Crystals that contain gold, with calculated volume per atom, maximum zone-centre phonon frequency without LO shift and transverse speed of sound

This table gives the volume per atom, maximum zone-centre phonon frequency without LO shift and transverse speed of sound of 11 crystals that contain gold. The values come from PET-OMat-S calculations run in UPET 0.3.1.

| crystal | structure | volume per atom (Å³) | max. phonon at Γ, no LO shift (cm⁻¹) | transverse speed of sound (km/s) |
|---|---|---|---|---|
| GaAuO2 | R-3m | 12.533 | 625.2 | 2.36 |
| AlIn4AuAs5P | Cm | 27.242 | 324.1 | 1.86 |
| Fe3Au | Cu3Au type | 13.398 | 248.9 | 1.86 |
| Cu4AuPd3 | Pmm2 | 13.991 | 226.1 | 2.01 |
| Ni2AuSn | Cmcm | 14.852 | 222.4 | 1.65 |
| In2CoAu | Cmmm | 20.436 | 211.8 | 1.77 |
| AuPt7 | Fm-3m | 15.837 | 187.1 | 1.47 |
| Zn2AuPdGe2 | R3m | 18.703 | 181.5 | 1.04 |
| CuAuPdSn | Pmm2 | 16.792 | 176.3 | 1.27 |
| AgAuSn8 | C222 | 26.503 | 132.1 | 1.01 |
| AuSn2Sb | P-3m1 | 27.602 | 106.8 | 0.89 |

The transverse speed of sound ranges from 0.89 km/s for AuSn2Sb to 2.36 km/s for GaAuO2. In most cases, the crystal with the higher maximum zone-centre phonon frequency without LO shift also has the higher transverse speed of sound. Some pairs break this pattern.

AlIn4AuAs5P and Cu4AuPd3 form an exception. The maximum zone-centre phonon frequency without LO shift of AlIn4AuAs5P is 324.1 cm⁻¹, against 226.1 cm⁻¹ for Cu4AuPd3. The transverse speed of sound of AlIn4AuAs5P is 1.86 km/s, which is lower than the 2.01 km/s of Cu4AuPd3. The 4 crystals that contain tin have a mean transverse speed of sound of 1.21 km/s. The other crystals have a mean of 1.77 km/s.